**Films that contain oxygen: minimum direct gap and electron affinity**

Here we compare 16 films that contain oxygen. We calculate their minimum direct gap and electron affinity with LDA, using SIESTA. Before these calculations, we relax the crystal structures with PBEsol.

| crystal | crystal structure | film | minimum direct gap (eV) | electron affinity (eV) |
|---|---|---|---|---|
| ZnWO4(001) | P2/c | 7.4 Å | 2.04 | 5.7 |
| Ga2O3(100) | C2/m | 11.9 Å | 2.12 | 5.2 |
| GaInO3(0001) | R-3 | 14.1 Å | 1.77 | 4.8 |
| ScGaO3(11-20) | R3c | 7.7 Å | 2.81 | 4.1 |
| MgZn2CdO4(11-20) | P3m1 | 6.6 Å | 1.38 | 4.4 |
| ZrZnO3(11-20) | R3c | 7.9 Å | 3.27 | 3.3 |
| Mg3Zn2O5(100) | C2/m | 17.3 Å | 0.32 | 3.9 |
| YAlO3(11-20) | R-3c | 7.9 Å | 3.98 | 2.8 |
| LiTaO3(11-20) | R3c | 7.7 Å | 2.96 | 4.3 |
| Al4SiO8(001) | C2/m | 22.1 Å | 2.54 | 4.4 |
| ZrHfO4(010) | P2_1/c | 7.3 Å | 3.58 | 4.1 |
| ZrTiO4(001) | P2/c | 10.2 Å | 2.22 | 3.9 |
| NbAlO4(010) | Pnc2 | 4.6 Å | 3.81 | 5.1 |
| YNbO4(001) | P2/c | 7.9 Å | 3.65 | 3.8 |
| In2Si2O7(110) | C2/m | 10.4 Å | 2.26 | 5.4 |
| Ba2PbO4(001) | I4/mmm | 13.3 Å | 1.63 | 2.3 |

We find the largest electron affinity for ZnWO4(001), at 5.7 eV, and the smallest electron affinity for Ba2PbO4(001), at 2.3 eV. Here the electron affinity gives no clear guide to the minimum direct gap.